### Bulk modulus and mean nearest-neighbour distance across crystals of space group R3m

We ran PET-MAD-S 1.6 calculations in UPET on 14 crystals of space group R3m, and what you see in the table are the resulting bulk modulus and mean nearest-neighbour distance.

| crystal | bulk modulus (GPa) | mean nearest-neighbour distance (Å) |
|---|---|---|
| Rb3KZnP2 | 17 | 2.882 |
| Li2In2Ag | 46 | 2.833 |
| Cd2Hg6Te6SeS | 41 | 2.721 |
| AlIn4Sb3P2 | 51 | 2.624 |
| AlGa4Sb3As2 | 55 | 2.540 |
| AlGa2In2As5 | 61 | 2.501 |
| Si4Ge7Sn3 | 64 | 2.470 |
| BePbAs2 | 57 | 2.420 |
| Al5AsP4 | 77 | 2.378 |
| GaIn4As3N2 | 77 | 2.292 |
| TiWSiC | 202 | 2.236 |
| Cu3AgGe4P4S4 | 74 | 2.235 |
| VInC2 | 145 | 1.951 |
| Si4Ge3SnC8 | 190 | 1.917 |

The bulk modulus spans from 17 GPa for Rb3KZnP2 up to 202 GPa for TiWSiC. Now compare mean nearest-neighbour distance with bulk modulus: crystals with a larger mean nearest-neighbour distance mostly have a lower bulk modulus. If you compare TiWSiC with VInC2, it goes against the trend. TiWSiC has the larger mean nearest-neighbour distance (2.236 Å against 1.951 Å), and still its bulk modulus (202 GPa) is higher than that of VInC2 (145 GPa). Averaged over the 3 crystals that contain carbon, the bulk modulus is 179 GPa, while the others come to 56 GPa. Compare TiWSiC and Cu3AgGe4P4S4. Their mean nearest-neighbour distance is nearly the same, 2.236 Å and 2.235 Å, but their bulk modulus differs clearly, 202 GPa against 74 GPa. Whether all of these crystals can be made is a separate question that calculations of this kind do not answer, since some exist only on paper.